# Effective electron mass, formation energy and minimum direct gap across crystals of four elements

The table lists effective electron mass, formation energy and minimum direct gap for 10 crystals of four elements, all computed with PBE in CP2K 2026.2. Some of these crystals exist only on paper, and calculations of this kind can't show which of them can be made.

```json
[
  {"crystal": "LaYSi2O7", "structure": "C2", "electron mass (mₑ)": 0.56, "formation energy (eV/atom)": -3.1397, "minimum direct gap (eV)": 4.76},
  {"crystal": "SrZrAl2O6", "structure": "R32", "electron mass (mₑ)": 1.40, "formation energy (eV/atom)": -2.9841, "minimum direct gap (eV)": 3.56},
  {"crystal": "CaHf2SnO6", "structure": "Amm2", "electron mass (mₑ)": 0.76, "formation energy (eV/atom)": -2.9691, "minimum direct gap (eV)": 3.07},
  {"crystal": "LaAl2BiO6", "structure": "P-3m1", "electron mass (mₑ)": 0.46, "formation energy (eV/atom)": -2.3908, "minimum direct gap (eV)": 2.43},
  {"crystal": "HfGe2SnO8", "structure": "Cm", "electron mass (mₑ)": 0.33, "formation energy (eV/atom)": -1.9242, "minimum direct gap (eV)": 2.33},
  {"crystal": "SrSn2PbO6", "structure": "I-42m", "electron mass (mₑ)": 0.44, "formation energy (eV/atom)": -1.6589, "minimum direct gap (eV)": 1.58},
  {"crystal": "ZrHfTi2S8", "structure": "Pm", "electron mass (mₑ)": 0.48, "formation energy (eV/atom)": -1.3825, "minimum direct gap (eV)": 0.64},
  {"crystal": "ScAlGa2N4", "structure": "Pm", "electron mass (mₑ)": 0.27, "formation energy (eV/atom)": -0.9483, "minimum direct gap (eV)": 2.60},
  {"crystal": "Pb6TeSe4S", "structure": "P-6m2", "electron mass (mₑ)": 0.24, "formation energy (eV/atom)": -0.4508, "minimum direct gap (eV)": 0.82},
  {"crystal": "Al2GaSb2As", "structure": "Imm2", "electron mass (mₑ)": 0.04, "formation energy (eV/atom)": -0.2513, "minimum direct gap (eV)": 0.42}
]
```

LaYSi2O7 tops the table in minimum direct gap with 4.76 eV, while Al2GaSb2As sits at the bottom with 0.42 eV. A larger minimum direct gap usually goes with a lower formation energy. An exception: ScAlGa2N4 has a larger minimum direct gap than HfGe2SnO8 (2.60 eV, 2.33 eV), and still its formation energy is higher (-0.9483 eV/atom, -1.9242 eV/atom). The 6 crystals that contain oxygen have a mean minimum direct gap of 2.96 eV, the others 1.12 eV.